## Computed elastic constant C44, elastic constant C33 and longitudinal speed of sound of crystals of three elements

The table below lists the elastic constant C44, elastic constant C33 and longitudinal speed of sound of 16 crystals of three elements, all calculated with PET-MAD-S 1.6+D3(BJ) in UPET.

```
crystal,structure,C44 (GPa),C33 (GPa),longitudinal speed of sound (km/s)
TiSi4C5,R3m,94.6,474.93,10.6
ScInN2,R-3m,95.5,384.40,7.4
KCoO2,R-3m,71.7,292.29,7.3
B7Sb4P3,R3m,94.3,329.51,7.3
ScInN2,R3m,38.1,237.54,6.2
AlGa4P5,I-4,64.8,126.39,6.2
Al4SbAs3,R3m,32.5,132.76,5.4
AlGa2As3,P3m1,35.6,138.96,5.0
ScInS2,R-3m,23.8,110.57,4.7
LiSbS2,P-3m1,23.6,88.21,4.6
CaPbF4,R-3m,34.4,122.98,4.5
CsYF4,R-3m,26.6,102.65,4.5
Mg3Te2S,I-4m2,22.1,53.69,4.3
CdGeAs2,I-42d,39.2,80.29,4.3
Ga7InSb8,P3m1,23.1,109.43,4.0
InAlSb2,P-4m2,30.0,66.76,3.9
```

- The longitudinal speed of sound is highest for TiSi4C5 and lowest for InAlSb2, with values of 10.6 km/s and 3.9 km/s respectively.
- A higher longitudinal speed of sound usually goes with a higher elastic constant C33 in this table.
- The trend does not hold for AlGa4P5 and AlGa2As3. Although the longitudinal speed of sound of AlGa4P5 is higher (6.2 km/s compared with 5.0 km/s), its elastic constant C33 of 126.39 GPa is lower than the 138.96 GPa of AlGa2As3.
- A further exception is LiSbS2 compared with Ga7InSb8: the longitudinal speed of sound of LiSbS2 is higher (4.6 km/s against 4.0 km/s), yet its elastic constant C33 is lower (88.21 GPa against 109.43 GPa).